Calculated electron affinity, band gap and ionisation energy of films with (11-20) faces that contain nitrogen

For 8 films with (11-20) faces that contain nitrogen, the electron affinity, band gap and ionisation energy were computed at the r2SCAN level with the unnamed code. The results are collected in the table. The calculations were performed on structures previously relaxed at the PBE level.

```
crystal,crystal structure,film,electron affinity (eV),band gap (eV),ionisation energy (eV)
In4P3N(11-20),R3m,10.2 Å,4.6,0.74,5.36
GaInN2(11-20),R3m,8.5 Å,4.6,0.83,5.43
GaInAsN(11-20),R3m,7.4 Å,4.5,0.26,4.77
ScInN2(11-20),R-3m,6.5 Å,4.2,0.25,4.42
AlGaPN(11-20),R3m,3.5 Å,4.1,0.91,4.97
In5As4N(11-20),R3m,4.2 Å,3.8,1.70,5.50
Al5P3N2(11-20),R3m,3.6 Å,3.5,2.34,5.79
Ga2AsN(11-20),R3m,3.6 Å,3.4,2.27,5.67
```

The largest band gap in the table is found for Al5P3N2(11-20) (2.34 eV), the smallest for ScInN2(11-20) (0.25 eV). Where the band gap is larger, the ionisation energy is, as a rule, higher too. Against this trend, the ionisation energy of AlGaPN(11-20) (4.97 eV) is lower than that of In4P3N(11-20) (5.36 eV), even though the band gap of AlGaPN(11-20) (0.91 eV) is larger than that of In4P3N(11-20) (0.74 eV). A mean band gap of 0.76 eV is found for the 5 crystals that contain indium, compared with 1.84 eV for the remainder.